Below are calculated band gaps for 12 crystals of three elements. The method throughout is HSE06@PBE, and the code is GPAW 26.7.0. The atomic positions and cell shapes used here were obtained earlier with r2SCAN. Keep in mind that the mean atomic mass is fixed by the formula and is not an output of the calculations.

| crystal | band gap (eV) | mean atomic mass (u) |
|---|---|---|
| AlGa4As5 (Cm) | 1.49 | 68.0 |
| NaBiO2 (I4_1/amd) | 1.62 | 66.0 |
| Ca2ZnAs2 (I4/mmm) | 0.94 | 59.1 |
| GeSnC2 (Cm) | 2.81 | 53.8 |
| WMoO6 (Imma) | 1.80 | 47.0 |
| AlIn3O6 (R3) | 3.31 | 46.7 |
| NbAlO4 (C2/m) | 5.57 | 30.6 |
| Si6SnC5 (P31m) | 1.46 | 28.9 |
| MgSiO3 (Cm) | 3.44 | 20.1 |
| CaCO3 (Pnma) | 7.01 | 20.0 |
| Na3BN2 (P2_1/c) | 2.89 | 18.0 |
| LiBO2 (P2_1/c) | 7.48 | 12.4 |

On the whole, the mean atomic mass goes down as the band gap goes up. Expect some exceptions. For GeSnC2 and Si6SnC5 the rule breaks down. The band gap is 2.81 eV for GeSnC2 and 1.46 eV for Si6SnC5, while the mean atomic mass is 53.8 u for GeSnC2 and 28.9 u for Si6SnC5, so the mean atomic mass of GeSnC2 is higher. NbAlO4 and Na3BN2 are another exception: NbAlO4 has the larger band gap (5.57 eV against 2.89 eV), yet its mean atomic mass is higher (30.6 u against 18.0 u).